This page collects calculated ionisation energy and band gap for 9 films with (100) faces. The calculations used r2SCAN in VASP. The geometries come from an earlier relaxation with PBE.

```
crystal          crystal structure    film  ionisation energy (eV)  band gap (eV)
Pd2TeSe3(100)                 P2_1  18.2 Å                   4.908          0.565
YSc5N6(100)                   C2/m   6.9 Å                   3.872          0.603
BiSbSe3(100)                  Pnma  11.6 Å                   5.531          1.198
Ga5Sb2As2P(100)               Imm2   8.3 Å                   5.074          1.202
Mg4ZnS5(100)                  C2/m  10.6 Å                   5.095          1.630
Cd3TeSeS(100)                 Imm2   4.4 Å                   5.615          1.968
Ga2O3(100)                    C2/m  12.1 Å                   7.394          2.597
ZrO2(100)                 P4_2/nmc   9.1 Å                   5.300          3.325
SiGeO4(100)                P-42_1m   8.7 Å                   8.852          3.460
```

The highest ionisation energy in the table belongs to SiGeO4(100), at 8.852 eV. The lowest belongs to YSc5N6(100), at 3.872 eV. The band gap tends to follow the ionisation energy. Higher values of one mostly come with higher values of the other. The tendency does not hold for BiSbSe3(100) compared with Mg4ZnS5(100). BiSbSe3(100) has the higher ionisation energy, 5.531 eV against 5.095 eV. Its band gap of 1.198 eV is still smaller than the 1.630 eV of Mg4ZnS5(100). The 3 crystals that contain oxygen have a mean ionisation energy of 7.182 eV. The others average 5.016 eV.